### Calculated mean nearest-neighbour distance and formation energy of crystals that contain vanadium

These are calculated values, not measured ones: mean nearest-neighbour distance and formation energy for 14 crystals that contain vanadium, computed with PBEsol using Quantum ESPRESSO 7.5.

\begin{tabular}{lrr}
\hline
crystal & mean nearest-neighbour distance (Å) & formation energy (eV/atom) \\
\hline
HfVO4 (Pc) & 1.896 & -2.984 \\
VCrN2 (Pmm2) & 2.015 & -1.095 \\
TaNb4VN6 (P-6) & 2.062 & -1.312 \\
Ti2NbVCr2N6 (P-3m1) & 2.065 & -1.224 \\
BaSr2V3O9 (P-3m1) & 2.075 & -2.854 \\
Zr2VCN2 (Imm2) & 2.169 & -1.337 \\
V2PSe (P-6m2) & 2.399 & -0.771 \\
V3Ge (Pm-3n) & 2.421 & -0.389 \\
Ti2NbVSe8 (Pmmm) & 2.467 & -0.799 \\
VAlGe (Fdd2) & 2.553 & -0.297 \\
ZrTi2VSi2Ge2 (Pmm2) & 2.561 & -0.488 \\
V3Zn (Cu3Au type) & 2.638 & 0.063 \\
TaVRe (Imma) & 2.661 & -0.267 \\
Ta4V (Fmmm) & 2.710 & 0.037 \\
\hline
\end{tabular}

HfVO4 sits at the low end with a formation energy of -2.984 eV/atom, and V3Zn at the high end with 0.063 eV/atom. There is a tendency for the formation energy to be higher where the mean nearest-neighbour distance is larger. BaSr2V3O9 has a larger mean nearest-neighbour distance than VCrN2 (2.075 Å vs. 2.015 Å), yet the formation energy of BaSr2V3O9 is lower: -2.854 eV/atom vs. -1.095 eV/atom. A further exception is Zr2VCN2 compared with Ti2NbVCr2N6. Its mean nearest-neighbour distance is larger (2.169 Å vs. 2.065 Å), while its formation energy is lower (-1.337 eV/atom vs. -1.224 eV/atom). Compare TaNb4VN6 and BaSr2V3O9: almost equal in mean nearest-neighbour distance (2.062 Å vs. 2.075 Å), yet the formation energy differs clearly (-1.312 eV/atom vs. -2.854 eV/atom).